## Overview of mean nearest-neighbour distance, maximum zone-centre phonon frequency without LO shift and minimum optical phonon frequency in crystals of three elements

The values of mean nearest-neighbour distance, maximum zone-centre phonon frequency without LO shift and minimum optical phonon frequency shown here for 14 crystals of three elements come from SOGGA calculations carried out in VASP 6.6.1.

```
crystal         structure  mean nearest-neighbour distance (Å)  max. phonon at Γ, no LO shift (cm⁻¹)  min. optical phonon at Γ (cm⁻¹)
LiTaO3   cubic perovskite                                2.126                                616.02                          −225.12
TaAgO3   cubic perovskite                                2.138                                568.59                            41.50
CdCoO2             P4/nmm                                2.054                                527.20                          −189.70
BaTiO3               P4mm                                2.089                                504.03                          −106.10
RbTaO3   cubic perovskite                                2.177                                489.71                           −60.28
AlGaCo2           Heusler                                2.446                                351.45                           235.16
AlGaRu2           Heusler                                2.577                                332.60                           179.73
CuInS2              I-42d                                2.324                                323.55                            69.78
AlGaNi2           Heusler                                2.476                                320.91                           168.74
CdGeAs2             I-42d                                2.484                                263.48                            39.61
CaCuBi             P6_3mc                                2.814                                229.08                            72.11
Pt2WMo             P4/mmm                                2.700                                227.77                            97.26
Ru2WMo             P4/mmm                                2.716                                226.20                           127.41
CaCuBi               Pnma                                2.833                                213.00                            43.67
```

Crystals with a larger mean nearest-neighbour distance mostly show a lower maximum zone-centre phonon frequency without LO shift, with some exceptions. Comparing LiTaO3 and CdCoO2 shows an exception. The mean nearest-neighbour distance is larger for LiTaO3 (2.126 Å) than for CdCoO2 (2.054 Å). The maximum zone-centre phonon frequency without LO shift, however, is higher for LiTaO3 (616.02 cm⁻¹) than for CdCoO2 (527.20 cm⁻¹). The mean nearest-neighbour distance ranges from 2.054 Å for CdCoO2 up to 2.833 Å for CaCuBi (Pnma). Where a phonon frequency in the table is negative, it is really imaginary, so the structure in question is not stable in this form.